## Calculated density and lattice parameter a of crystals of space group Pm-3n

This entry collects the density and lattice parameter a of 18 crystals of space group Pm-3n. The values are results of LDA calculations performed with VASP 6.6.1. The mean atomic mass given in the table is determined by the composition alone and does not derive from the calculations.

| crystal | mean atomic mass (u) | density (g/cm³) | a (Å) |
|---|---|---|---|
| Zr3Au | 117.7 | 9.9 | 5.4088 |
| Ta3Sn | 165.4 | 15.4 | 5.2281 |
| Ta3Sb | 166.2 | 15.6 | 5.2132 |
| Nb3Sb | 100.1 | 9.4 | 5.2066 |
| Nb3Au | 118.9 | 11.5 | 5.1633 |
| Ta3Au | 185.0 | 18.0 | 5.1459 |
| Ta3Al | 142.5 | 14.1 | 5.1169 |
| Nb3Ir | 117.7 | 11.7 | 5.1060 |
| Nb3Ge | 87.8 | 8.8 | 5.0999 |
| Mo3Sn | 101.6 | 10.5 | 5.0406 |
| AgMo3 | 98.9 | 10.8 | 4.9573 |
| AlW3 | 144.6 | 16.1 | 4.9193 |
| Ti3Ir | 84.0 | 9.4 | 4.9124 |
| Mo3Ge | 90.1 | 10.3 | 4.8843 |
| Mo3Si | 79.0 | 9.2 | 4.8417 |
| NiMo3 | 86.6 | 10.4 | 4.8019 |
| V3Ir | 86.3 | 11.0 | 4.6982 |
| V3Co | 52.9 | 7.5 | 4.5524 |

The highest density in the table belongs to Ta3Au (18.0 g/cm³). The lowest is that of V3Co (7.5 g/cm³). As a rule, the density and the mean atomic mass rise together in this table, although individual crystals may depart from this. Compare V3Ir and Zr3Au: the density is higher for V3Ir (11.0 g/cm³ against 9.9 g/cm³), whereas the mean atomic mass of V3Ir is lower (86.3 u against 117.7 u). This does not follow the tendency. The lower density of Zr3Au compared with V3Ir follows from its volume per atom. At 19.78 Å³ against 12.96 Å³, this outweighs the heavier atoms of Zr3Au. A further exception is found in NiMo3 and Nb3Sb: NiMo3 has the higher density (10.4 g/cm³ against 9.4 g/cm³), yet its mean atomic mass (86.6 u) is lower than that of Nb3Sb (100.1 u). The volume per atom of Nb3Sb is 17.64 Å³, while that of NiMo3 is 13.84 Å³. This difference accounts for the lower density of Nb3Sb, even though its atoms are heavier.